## Values of density of states near the Fermi level and outward shift of the neighbours in point defects in crystals that contain silicon

The table below lists the density of states near the Fermi level and outward shift of the neighbours of 10 point defects in crystals that contain silicon, all calculated with PBE in the unnamed code.

| crystal | crystal structure | defect | DOS within 0.4 eV of the Fermi level (states/eV per atom) | mean outward shift of neighbours (Å) |
|---|---|---|---|---|
| Si2Ge3Sn3 | P3m1 | Sn-on-Si antisite (next to 1 Ge and 3 Sn), cell of 32 atoms | 0.10 | 0.1 |
| W2SiC | P6_3/mmc | Si vacancy, cell of 31 atoms | 0.47 | 0.0 |
| TiTaSi4 | F222 | Ta-on-Ti antisite, cell of 36 atoms | 0.30 | 0.0 |
| Ti3Ta3Si2C4 | P3m1 | Ta vacancy (site 1 of 3), cell of 47 atoms | 0.33 | 0.0 |
| W2MoSi6 | Fmmm | Si vacancy (next to 1 Mo, 5 Si and 4 W), cell of 26 atoms | 0.35 | 0.0 |
| NiPtSi | P3m1 | Si vacancy (next to 3 Ni and 4 Pt), cell of 23 atoms | 0.45 | 0.0 |
| Si3GeSn2C4 | P3m1 | C vacancy (next to 3 Si and 1 Sn), cell of 39 atoms | 0.15 | -0.1 |
| Si2GeSnC2 | P3m1 | C vacancy (next to 1 Si), cell of 23 atoms | 0.25 | -0.1 |
| ZrPt3Si4 | Pm | Zr vacancy, cell of 31 atoms | 0.44 | -0.2 |
| MoSi3C4 | Cm | C-on-Si antisite (site 5 of 6), cell of 32 atoms | 0.23 | -0.2 |

Knowing the density of states near the Fermi level of a crystal in this set says little about its outward shift of the neighbours. The density of states near the Fermi level is highest for the Si vacancy in W2SiC (0.47 states/eV per atom) and lowest for the Sn-on-Si antisite in Si2Ge3Sn3 (0.10 states/eV per atom).